A comparison of formation energy, volume per atom and density in crystals of three elements

The table below lists the formation energy, volume per atom and density of 9 crystals of three elements, calculated with PBEsol in Quantum ESPRESSO 7.5. Unlike the other columns, the mean atomic mass is not a result of the calculations but is obtained from the formula of each crystal.

| crystal | mean atomic mass (u) | formation energy (eV/atom) | volume per atom (Å³) | density (g/cm³) |
|---|---|---|---|---|
| Y4CuIr3 (Im-3m) | 124.5 | −0.647 | 19.48 | 10.61 |
| NbPbO3 (I4/m) | 69.6 | −1.989 | 15.27 | 7.57 |
| Li6MgI8 (Fm-3m) | 72.1 | −1.361 | 27.45 | 4.36 |
| Ag5I4F (I4/mmm) | 106.6 | −0.349 | 26.07 | 6.79 |
| TlNi2S2 (I4/mmm) | 77.2 | −0.370 | 17.31 | 7.40 |
| LaMoP3 (Ama2) | 65.6 | −0.407 | 23.30 | 4.67 |
| GaAuO3 (C2/c) | 62.9 | −0.893 | 11.94 | 8.75 |
| Au3Pd4Sn2 (P-3m1) | 139.3 | 0.012 | 19.73 | 11.73 |
| Ta4CN (P-3) | 125.0 | −0.868 | 13.31 | 15.59 |

- Of all entries, Li6MgI8 has the largest volume per atom and GaAuO3 the smallest volume per atom, at 27.45 Å³ and 11.94 Å³ respectively.
- On the whole, a larger volume per atom is accompanied by a lower density.
- An exception is Au3Pd4Sn2. Its volume per atom (19.73 Å³) is larger than that of NbPbO3 (15.27 Å³), yet its density, 11.73 g/cm³, is higher than the 7.57 g/cm³ of NbPbO3.
- The higher density of Au3Pd4Sn2 despite its larger volume per atom is explained by its heavier atoms: the mean atomic mass is 139.3 u, compared with 69.6 u for NbPbO3.